Density of states near the Fermi level, change in volume per atom and substitution energy in point defects in crystals that contain tantalum

The density of states near the Fermi level, change in volume per atom and substitution energy of 9 point defects in crystals that contain tantalum were calculated with LDA, using the unnamed code, and are collected in the table.

| crystal | crystal structure | defect | DOS within 0.4 eV of the Fermi level (states/eV per atom) | change in volume (%) | substitution energy (eV) |
|---|---|---|---|---|---|
| Hf3TaNb2N6 | P3m1 | Ti-doped, cell of 48 atoms | 0.302 | -0.736 | -0.02 |
| Mg2TaPt3 | P4/mmm | Zn-doped, cell of 24 atoms | 0.400 | -0.851 | 0.42 |
| TiTa3C3 | R3m | Zr-doped, cell of 28 atoms | 0.402 | 1.090 | -0.28 |
| Ta2Nb4C3 | Cm | Sn-doped, cell of 27 atoms | 0.415 | 0.827 | 2.67 |
| TaRe | Cmmm | Sc-doped, cell of 32 atoms | 0.522 | 0.056 | 0.21 |
| Ta2Si | Ibam | Ge-doped, −1% biaxial strain in the (100) plane, cell of 24 atoms | 0.586 | 0.302 | 0.80 |
| TiTaAl2 | C2/m | Zn-doped, cell of 36 atoms | 0.616 | -0.320 | 0.45 |
| TaNbC2 | P-6m2 | W-doped, cell of 36 atoms | 0.701 | -0.556 | 0.02 |
| TaC | WC type | Ti-doped, cell of 36 atoms | 0.723 | -0.349 | 0.21 |

The change in volume per atom ranges from -0.851 % for Zn-doped Mg2TaPt3 to 1.090 % for Zr-doped TiTa3C3. Within the present data, the substitution energy gives no clear indication of the change in volume per atom. Only neutral defects are treated, and their energies are referenced to the pure elements, with which atoms are exchanged.